Table of lattice parameter a, elastic constant C12, elastic constant C33 and Young's modulus for crystals of the NiAs type

This table covers 18 crystals of the NiAs type. It gives their lattice parameter a, elastic constant C12, elastic constant C33 and Young's modulus, calculated with PET-OMAD-S. The program was UPET.

| crystal | a (Å) | C12 (GPa) | C33 (GPa) | Young's modulus (GPa) |
|---|---|---|---|---|
| AlAg | 2.90 | 112.3 | 203.9 | 88 |
| NiTe | 3.99 | 85.5 | 146.1 | 98 |
| RhSn | 3.90 | 141.2 | 240.4 | 92 |
| NiAs | 3.61 | 126.0 | 211.5 | 117 |
| NbP | 3.28 | 113.7 | 361.3 | 262 |
| InAu | 4.29 | 77.2 | 153.2 | 45 |
| PdSb | 4.09 | 102.2 | 164.9 | 80 |
| SrO | 3.52 | 68.7 | 233.2 | 123 |
| AlRh | 2.89 | 100.0 | 304.1 | 170 |
| AlAs | 3.75 | 61.2 | 153.1 | 75 |
| CdSe | 3.99 | 58.2 | 109.5 | 35 |
| VAs | 3.23 | 75.2 | 313.1 | 240 |
| PdTe | 4.17 | 102.8 | 160.5 | 67 |
| TiAs | 3.55 | 57.1 | 176.3 | 143 |
| RhTe | 4.03 | 115.4 | 210.2 | 101 |
| ScSe | 3.74 | 44.1 | 125.8 | 105 |
| RhBi | 4.11 | 114.9 | 209.1 | 116 |
| HfN | 3.12 | 160.7 | 485.2 | 380 |

As a rule, the Young's modulus is lower where the lattice parameter a is larger. The rule is not strict. An exception: NiAs has a larger lattice parameter a than AlAg (3.61 Å against 2.90 Å). Its Young's modulus is higher all the same (117 GPa against 88 GPa).